# Maximum atomic spin moment and gap between filled and empty levels for point defects in crystals that contain oxygen

The table gives maximum atomic spin moment and gap between filled and empty levels for 8 point defects in crystals that contain oxygen, calculated with HSE06@PBE in GPAW. Before these calculations, each structure was relaxed using r2SCAN.

| crystal | crystal structure | defect | max. spin moment of an atom (μB) | gap between filled and empty levels (eV) |
|---|---|---|---|---|
| ZrO2 | Pca2_1 | 6.25% N | 0.27 | 2.6 |
| SnO2 | I-42d | Sn vacancy, cell of 23 atoms | 0.60 | 2.5 |
| AlBO3 | R-3c | Si-doped, cell of 40 atoms | 0.32 | 2.3 |
| CaSeO4 | I4_1/a | H-doped, cell of 24 atoms | 0.15 | 2.2 |
| Y2TaNbO8 | P2 | 6.25% N | 0.25 | 2.0 |
| La2Si2O7 | P2_1/m | 12.5% Bi | 0.18 | 1.9 |
| In2O3 | R-3c | 16.7% N | 0.28 | 1.6 |
| Mg4ZnO5 | C2/m | Ag-doped, cell of 30 atoms | 0.40 | 1.5 |

The smallest gap between filled and empty levels is that of Ag-doped Mg4ZnO5, 1.5 eV. The largest is that of ZrO2 with 6.25% N, 2.6 eV. The gap between filled and empty levels and the maximum atomic spin moment appear unrelated across this table.